For 9 crystals of the Cu3Au type, the Fermi velocities were calculated with PBEsol, using SIESTA, and are listed below. All calculations start from structures relaxed earlier with r2SCAN. The calculations do not determine the mean atomic mass, which the formula gives.

```
crystal  mean Fermi velocity (×10⁵ m/s)  mean atomic mass (u)
InPt3                              3.87                   175
LuGa3                              8.07                    96
V3Pt                               2.74                    87
Zr3Cu                              2.83                    84
YGa3                               7.73                    75
Ni3Sn                              1.43                    74
V3Pd                               2.68                    65
Mn3Ge                              1.43                    59
Sc3Cu                              1.25                    50
```

In the table, the Fermi velocity of LuGa3 (8.07 ×10⁵ m/s) is the highest, and that of Sc3Cu (1.25 ×10⁵ m/s) the lowest. Across the table, the Fermi velocity mostly increases with the mean atomic mass.

Compared with YGa3, V3Pt has a higher mean atomic mass (87 u against 75 u) but a Fermi velocity that is lower (2.74 ×10⁵ m/s against 7.73 ×10⁵ m/s). This pair runs against the tendency. YGa3 and Ni3Sn have nearly the same mean atomic mass (75 u and 74 u) but clearly different Fermi velocities (7.73 ×10⁵ m/s and 1.43 ×10⁵ m/s).